Minimum optical phonon frequency, maximum zone-centre phonon frequency without LO shift and mean nearest-neighbour distance of crystals that contain germanium from calculation

The table below lists the minimum optical phonon frequency, maximum zone-centre phonon frequency without LO shift and mean nearest-neighbour distance of 17 crystals that contain germanium, calculated at the PBE level with the unnamed code.

```
crystal              min. optical phonon at Γ (cm⁻¹)  max. phonon at Γ, no LO shift (cm⁻¹)  mean nearest-neighbour distance (Å)
Ti2GeO6 (C2)                                   75.43                                   943                                 1.78
Si3Ge13 (P3m1)                                 33.85                                   381                                 2.45
Cs2Ge2I3Cl3 (P-4m2)                          -181.02                                   156                                 3.03
NbGeO4 (Cmmm)                                 137.15                                   702                                 1.94
CaCuGeSe3 (P-6)                              -115.59                                   252                                 2.56
Ge3Sn3N8 (P-6)                                -74.33                                   819                                 1.91
Ga13Ge2 (R-3m)                                 18.49                                   269                                 2.46
MgTi2GeO6 (R3)                                 53.86                                   675                                 1.94
GeBiSbSe4 (I-4m2)                            -134.56                                   132                                 2.86
NiPd2IrGe2 (P2_1/m)                            64.72                                   272                                 2.42
Ge3Sn (P-6m2)                                  35.39                                   263                                 2.54
ZrSi4GeN8 (Pm)                                 77.49                                  1039                                 1.77
GeO2 (P4_2/mnm)                               151.35                                   787                                 1.90
BaGeO3 (R32)                                 -196.18                                   734                                 2.09
Ge3As4 (Fd-3m)                                -32.35                                   204                                 2.55
GdNi2Ge2 (I4/mmm)                              61.89                                   248                                 2.53
HfGeO4 (I4_1/a)                               133.58                                   749                                 1.85
```

Of all entries, Cs2Ge2I3Cl3 shows the largest mean nearest-neighbour distance, 3.03 Å, and ZrSi4GeN8 the smallest, 1.77 Å. In general, a higher maximum zone-centre phonon frequency without LO shift goes along with a smaller mean nearest-neighbour distance in this set. For Ge3Sn3N8 and HfGeO4 the tendency does not hold. With 819 cm⁻¹, the maximum zone-centre phonon frequency without LO shift of Ge3Sn3N8 is higher than the 749 cm⁻¹ of HfGeO4, yet its mean nearest-neighbour distance, 1.91 Å, is larger than 1.85 Å.

The table gives phonon frequencies, and any entry with a negative sign should be read as an imaginary frequency. Such a frequency shows that the structure, as given, is not stable.